### Calculation results for crystals that contain aluminium, volume per atom and Fermi velocity

The table lists the volume per atom and Fermi velocity of 6 crystals that contain aluminium. All values were calculated with PBE+D3(BJ) in GPAW 26.7.0.

```
crystal  structure  volume per atom (Å³)  mean Fermi velocity (×10⁵ m/s)
Al2Ga    CdI2 type                  16.4                           14.37
AlSn       WC type                  24.3                           12.45
Al2Pb       I4/mmm                  21.5                           11.31
AlCuAsI        R3m                  22.6                            7.19
SrAlSi       P-6m2                  24.1                            5.78
Al2AsN      P4/mmm                  13.5                            3.74
```

For AlSn, the volume per atom is 24.3 Å³. No other crystal here reaches that. At the other end stands Al2AsN, with 13.5 Å³. Here the volume per atom does not follow the Fermi velocity in any clear pattern.